With r2SCAN in VASP, the mean nearest-neighbour distance and minimum direct gap were calculated for 13 crystals that contain fluorine, and the table collects the results. Only the mean atomic mass is taken directly from the formula.

```
crystal           mean nearest-neighbour distance (Å)  mean atomic mass (u)  minimum direct gap (eV)
CdF2 (rutile)                                    2.22                 50.14                     3.52
LaSeF (P6_3/mmc)                                 2.69                 78.96                     2.15
KAgF2 (P-3m1)                                    2.53                 46.24                     2.37
K2MgF4 (I4/mmm)                                  2.17                 25.50                     7.69
InF3 (Fm-3m)                                     2.33                 42.95                     2.25
SrBrF (P4/nmm)                                   2.75                 62.17                     5.83
GaH3NF3 (Aem2)                                   1.46                 17.97                     6.39
AlCuPt2F12 (P-1)                                 1.89                 44.29                     0.81
BiOF (P4/nmm)                                    2.44                 81.33                     3.72
K3InF6 (Fm-3m)                                   2.34                 34.61                     6.28
K2SnF6 (P-3m1)                                   2.15                 34.54                     6.32
CsBr2F (P4/mmm)                                  2.56                 77.93                     2.21
Na3TeF (Pm-3m)                                   2.52                 43.11                     3.34
```

The mean nearest-neighbour distance of SrBrF, 2.75 Å, is the largest in the table, and that of GaH3NF3, 1.46 Å, is the smallest. On the whole, the mean nearest-neighbour distance rises with the mean atomic mass, though not in every case. A counterexample is CdF2, whose mean atomic mass of 50.14 u is higher than the 43.11 u of Na3TeF, while its mean nearest-neighbour distance, 2.22 Å, is smaller than the 2.52 Å found for Na3TeF.